# Results for crystals of space group Pmm2 that contain aluminium: volume per atom, density and band gap

The table lists the volume per atom, density and band gap of 6 crystals of space group Pmm2 that contain aluminium, calculated with PBE in VASP. Of the quantities shown, the mean atomic mass is the one set by the formula alone.

| crystal | mean atomic mass (u) | volume per atom (Å³) | density (g/cm³) | band gap (eV) |
|---|---|---|---|---|
| ZrAl3B3N | 27 | 10.8 | 4.19 | 0.0 |
| Al3Si2N3 | 22 | 12.6 | 2.96 | 0.0 |
| TiAl3 | 32 | 16.3 | 3.29 | 0.0 |
| Al3BP4 | 27 | 18.4 | 2.44 | 1.0 |
| Al3GaSb4 | 80 | 30.2 | 4.38 | 0.7 |
| Al3S4I | 42 | 31.5 | 2.22 | 0.6 |

Where the volume per atom is larger, the band gap is usually larger too. Compare Al3S4I with Al3BP4: the volume per atom is 31.5 Å³ against 18.4 Å³, while the band gap is 0.6 eV against 1.0 eV, so Al3S4I has the smaller band gap despite the larger volume per atom.